For 15 crystals that contain scandium I calculated the density and mean nearest-neighbour distance with PET-OMAD-S, using UPET. The results are in the table below. The mean atomic mass is not a calculated result. It follows from the formula.

```
crystal              density (g/cm³)  mean atomic mass (u)  mean nearest-neighbour distance (Å)
ScAlN2 (P-6m2)                  3.58                 24.99                                2.028
LiSc (P4/mmm)                   2.05                 25.95                                2.982
YSc2AlN4 (I4/mmm)               4.77                 32.73                                2.140
ScAlP2 (R-3m)                   3.25                 33.47                                2.550
ScGaN2 (P-4m2)                  4.64                 35.67                                2.004
YSc5InN7 (Cm)                   5.30                 37.61                                2.224
Sc3InN4 (I4/mmm)                5.51                 38.21                                2.226
Sc2GaInN4 (Pmmm)                6.15                 41.31                                2.183
ScInN2 (R-3m)                   6.59                 46.95                                2.260
ScNi6AsP3 (P-6m2)               7.07                 51.36                                2.295
ScAl2In (P4/mmm)                4.79                 53.44                                2.967
ScVGaAs (Pmn2_1)                6.21                 60.14                                2.546
LaScP (I4/mmm)                  5.28                 71.61                                2.884
ScAg (P4/nmm)                   6.49                 76.41                                2.860
Sc4NiPd3Sb4 (P-43m)             7.16                 87.07                                2.662
```

Crystals with a higher mean atomic mass mostly have a higher density as well, though not in every case. One exception is LaScP: its mean atomic mass is higher than that of ScInN2 (71.61 u against 46.95 u), yet its density is lower (5.28 g/cm³ against 6.59 g/cm³). I would have expected LaScP to be denser than ScInN2, given its heavier atoms. Its volume per atom is larger, though (22.531 Å³ against 11.838 Å³), and with density equal to mean atomic mass over volume per atom, that explains the result. Mean density: 4.10 g/cm³ for the 4 crystals that contain aluminium, 5.68 g/cm³ for all others. Of all entries, Sc4NiPd3Sb4 has the highest density, at 7.16 g/cm³, and LiSc has the lowest, at 2.05 g/cm³.